**Crystals that contain germanium: mean nearest-neighbour distance, elastic constant C11 and formation energy**

Below are mean nearest-neighbour distance, elastic constant C11 and formation energy for 10 crystals that contain germanium. All values come from PET-MAD-S 1.6 calculations run in UPET 0.3.1.

```
crystal	mean nearest-neighbour distance (Å)	C11 (GPa)	formation energy (eV/atom)
InAg4Ge (P-6m2)	2.778	94.58	0.11
HfSi5Ge6 (P3m1)	2.416	109.09	0.11
Ga5GePb2 (P3m1)	2.629	72.31	0.10
GeSn (wurtzite)	2.661	90.04	0.03
Ga2CuGeN4 (P-6m2)	1.905	359.92	-0.02
Ge3N4 (P31c)	1.832	311.95	-0.19
TiTaGe2 (P4mm)	2.613	198.82	-0.32
MgGa2GeN4 (I-4)	1.917	253.57	-0.69
KGeI3 (cubic perovskite)	3.191	45.06	-0.96
Ti2Pt2SiGe (R3m)	2.536	269.61	-1.01
```

Mean nearest-neighbour distance and elastic constant C11 mostly change in opposite directions, with larger mean nearest-neighbour distances going along with lower elastic constants C11. The trend does not always hold. InAg4Ge has a larger mean nearest-neighbour distance than Ga5GePb2 (2.778 Å against 2.629 Å), yet its elastic constant C11 is higher: 94.58 GPa compared with 72.31 GPa. Ga2CuGeN4 and KGeI3 mark the two ends of the range in elastic constant C11, with 359.92 GPa and 45.06 GPa. For Ga5GePb2 the mean nearest-neighbour distance is 2.629 Å, for TiTaGe2 it is 2.613 Å, almost the same. The elastic constant C11, by contrast, is 72.31 GPa for Ga5GePb2 and 198.82 GPa for TiTaGe2. The 3 crystals that contain nitrogen have a mean elastic constant C11 of 308.48 GPa, the others one of 125.64 GPa.